## Calculated distance to the site's neighbours, substitution energy and change in volume per atom of lead-doped crystals that contain sulfur

We calculated the distance to the site's neighbours, substitution energy and change in volume per atom of 8 lead-doped crystals that contain sulfur with PBE+D3(BJ) in GPAW, and the table summarizes the results.

```
crystal    crystal structure                                                              defect  mean distance to neighbours (Å)  substitution energy (eV)  change in volume (%)
VBiS4                  P-6m2                                          Pb-doped, cell of 24 atoms                           2.6882                      0.24                −4.128
VSbS4                  P-6m2                                          Pb-doped, cell of 24 atoms                           2.6730                      0.65                −2.047
BiSBr                   Pnma                                          Pb-doped, cell of 24 atoms                           2.8998                      0.89                −0.382
In4TeSe2S               P3m1                                          Pb-doped, cell of 32 atoms                           2.8783                      1.13                 1.294
InS                 P6_3/mmc                                          Pb-doped, cell of 32 atoms                           2.7683                      1.40                 1.417
GaInSeS                 P3m1                                          Pb-doped, cell of 32 atoms                           2.7186                      1.48                 2.629
Ga4Se3S                 P3m1                                          Pb-doped, cell of 32 atoms                           2.7529                      1.86                 2.309
GaS                 P6_3/mmc  Pb-doped, +1% biaxial strain in the (0001) plane, cell of 32 atoms                           2.6677                      2.11                 0.903
```

Crystals with a larger change in volume per atom mostly have a higher substitution energy as well, though this is a tendency and not a strict rule. The trend does not hold for Pb-doped InS and Pb-doped GaS. The change in volume per atom is 1.417 % for Pb-doped InS and 0.903 % for Pb-doped GaS, while the substitution energy is 1.40 eV and 2.11 eV respectively, so the substitution energy of Pb-doped InS is lower. Of the crystals in the table, 3 contain selenium. Their mean change in volume per atom is 2.077 %, while the others average −0.847 %. Each defect is neutral, and its energy is taken relative to the pure elements with which atoms are exchanged.